**Calculated substitution energy and density of states near the Fermi level of point defects in crystals that contain copper**

All entries in the table below, the substitution energy and density of states near the Fermi level of 6 point defects in crystals that contain copper, are results of calculations with PBEsol performed in CP2K.

| crystal | crystal structure | defect | substitution energy (eV) | DOS within 0.4 eV of the Fermi level (states/eV per atom) |
|---|---|---|---|---|
| Hf2Cu | I4/mmm | Co-doped, −0.8% biaxial strain in the (001) plane, cell of 27 atoms | 0.0 | 0.6 |
| Al4CuRu | R-3m | Cd-doped, cell of 24 atoms | 0.9 | 0.4 |
| Ba2CuHgO4 | P4/mmm | Cs-doped, cell of 32 atoms | 3.4 | 0.2 |
| Al7Cu | P2/m | Ga-doped, cell of 32 atoms | 0.1 | 0.4 |
| Hf2Al3Cu | R-3m | In-doped, cell of 24 atoms | 0.9 | 0.7 |
| Al6CoCu2Ag | P3m1 | Mg-doped, cell of 30 atoms | 2.1 | 0.3 |

The density of states near the Fermi level is highest for In-doped Hf2Al3Cu (0.7 states/eV per atom) and lowest for Cs-doped Ba2CuHgO4 (0.2 states/eV per atom). As a rule, crystals with a higher density of states near the Fermi level tend to have a lower substitution energy, though the tendency is not strict. A counterexample is provided by In-doped Hf2Al3Cu and Ga-doped Al7Cu. With a density of states near the Fermi level of 0.7 states/eV per atom, In-doped Hf2Al3Cu lies above Ga-doped Al7Cu at 0.4 states/eV per atom, but its substitution energy, at 0.9 eV, is higher than the 0.1 eV found for Ga-doped Al7Cu.